### A table of band gap, in-plane Young's modulus and work function for single layers

The band gap, in-plane Young's modulus and work function of 8 single layers were calculated with PBE in GPAW 26.7.0, and the results are collected in the following table.

```
crystal   band gap (eV)  in-plane Young's modulus (N/m)  work function (eV)
CuO                 0.0                              78               4.966
In2GeTe4            0.0                              71               5.159
Ta2CS2              0.0                             215               5.377
NiO                 0.0                              90               4.887
Ta2Te2C             0.0                             193               4.254
SnTe2               0.0                              19               5.167
TiCl2               0.0                              53               4.152
CrSe2               0.0                              50               5.532
```

Of all the crystals in the table, Ta2CS2 has the highest in-plane Young's modulus, 215 N/m, and SnTe2 the lowest, 19 N/m. In this set of crystals, knowing the in-plane Young's modulus tells us little about the work function.